## Electron affinity, ionisation energy and minimum direct gap of single layers: calculated values

The table lists the calculated electron affinity, ionisation energy and minimum direct gap of 6 single layers. All values were obtained with PBEsol+SOC in VASP. The geometries had been relaxed with PBEsol before the present calculations.

```
crystal,electron affinity (eV),ionisation energy (eV),minimum direct gap (eV)
AuBr,5.46,5.788,0.42
BaBi2Te4,4.99,5.513,0.60
HfSeS,5.22,5.614,0.50
HfSnS4,6.25,6.469,0.93
CuBr,3.64,5.201,1.56
Al2SeS,4.08,6.054,2.60
```

Across the table, the electron affinity mostly increases with the ionisation energy. Compared with HfSeS, Al2SeS has a higher ionisation energy (6.054 eV against 5.614 eV) but an electron affinity that is smaller (4.08 eV against 5.22 eV). This pair runs against the tendency.

The ionisation energy is highest for HfSnS4, at 6.469 eV, and lowest for CuBr, at 5.201 eV. The 3 crystals that contain sulfur have a mean ionisation energy of 6.046 eV, the others a mean of 5.501 eV.